Overview of lattice parameter a and band gap for crystals of space group P3m1

For 9 crystals of space group P3m1, the table lists lattice parameter a and band gap. These are calculated values, obtained with revPBE in VASP.

| crystal | a (Å) | band gap (eV) |
|---|---|---|
| Ge2Sn3Pb | 4.59 | 0.0 |
| AlGaSbAs | 4.26 | 0.0 |
| Zn5HgS6 | 3.94 | 0.9 |
| Si3Ge | 3.92 | 0.5 |
| MgZn5S6 | 3.91 | 2.1 |
| Zn5SnS6 | 3.91 | 0.6 |
| InBP2 | 3.68 | 0.0 |
| InBN2 | 3.10 | 0.7 |
| VFeC | 2.91 | 0.0 |

The lattice parameter a ranges from 2.91 Å for VFeC up to 4.59 Å for Ge2Sn3Pb. There is no obvious link between the band gap and the lattice parameter a here.